# Crystals of two elements compared by density, volume per atom and basal-plane lattice thermal conductivity at 300 K

The table covers 18 crystals of two elements. Each row gives density, volume per atom and basal-plane lattice thermal conductivity at 300 K as calculated with rev-vdW-DF2, using VASP.

```
crystal  structure  density (g/cm³)  volume per atom (Å³)  basal-plane lattice thermal conductivity at 300 K (W/(m K))
PtO2     CdI2 type            10.75                11.695                                                        378.4
PdO2     CdI2 type             6.71                11.414                                                        277.5
HfS2     CdI2 type             6.12                21.960                                                         17.0
SnSe2    CdI2 type             5.83                26.264                                                          6.7
BTe          P-3m1             5.48                20.983                                                         60.5
CdBr2         R-3m             5.17                29.135                                                          2.1
NiO2     CdI2 type             5.10                 9.840                                                        292.2
BeTe         P-3m1             4.85                23.372                                                         25.8
InS           R-3m             4.56                26.749                                                         12.6
BSe          P-3m1             4.54                16.406                                                        101.1
SnS2     CdI2 type             4.40                23.005                                                         12.8
GaS           R-3m             3.87                21.843                                                         27.8
ZrS2     CdI2 type             3.84                22.382                                                         16.2
AlSe         P-6m2             3.51                25.080                                                         28.3
BS            R-3m             2.62                13.600                                                        199.2
BS           P-3m1             2.58                13.783                                                        202.0
AlS           R-3m             2.24                21.860                                                         37.7
BeS          P-3m1             2.18                15.660                                                         89.2
```

Of all the crystals here, PtO2 comes out with the highest basal-plane lattice thermal conductivity at 300 K (378.4 W/(m K)), while CdBr2 has the lowest (2.1 W/(m K)). As a rule, though not a strict one, a crystal with a larger volume per atom has a lower basal-plane lattice thermal conductivity at 300 K. Against this tendency, AlSe has a larger volume per atom than HfS2 (25.080 Å³ against 21.960 Å³) and yet a higher basal-plane lattice thermal conductivity at 300 K (28.3 W/(m K) against 17.0 W/(m K)). Another exception comes from BeTe and ZrS2. The volume per atom of BeTe is larger, at 23.372 Å³ compared with 22.382 Å³ for ZrS2, but BeTe still shows a basal-plane lattice thermal conductivity at 300 K of 25.8 W/(m K), which is higher than the 16.2 W/(m K) of ZrS2. Of the crystals in the table, 3 contain oxygen. Their mean basal-plane lattice thermal conductivity at 300 K is 316.0 W/(m K), against 55.9 W/(m K) for the others.